Crystals of three elements: densities of states near the Fermi level

8 crystals of three elements. Columns: densities of states near the Fermi level. Values calculated with r2SCAN+rVV10, run in VASP. Before the runs, all structures had been relaxed with r2SCAN. Mean atomic mass: taken from the formula, not computed.

| crystal | structure | mean atomic mass (u) | DOS within 0.2 eV of the Fermi level (states/eV per atom) |
|---|---|---|---|
| Cu2HN | R3m | 35.53 | 0.1 |
| Y3TiN4 | Cmmm | 46.33 | 0.2 |
| Co3PdSi4 | R3 | 49.44 | 0.4 |
| Na6ZnSb2 | C2/m | 49.65 | 0.3 |
| GaAlAs2 | R-3m | 61.64 | 0.5 |
| NbAlRu2 | P4/mmm | 80.51 | 0.3 |
| Nb2CuRu | P4/mmm | 87.61 | 0.7 |
| LaOs2Si2 | I4/mmm | 115.11 | 0.4 |

- In most rows a higher mean atomic mass goes with a higher density of states near the Fermi level.
- Counterexample: mean atomic mass of NbAlRu2 is higher than that of Co3PdSi4 (80.51 u, 49.44 u), yet the density of states near the Fermi level of NbAlRu2 is lower (0.3 states/eV per atom, 0.4 states/eV per atom).
- The highest density of states near the Fermi level belongs to Nb2CuRu (0.7 states/eV per atom) and the lowest to Cu2HN (0.1 states/eV per atom).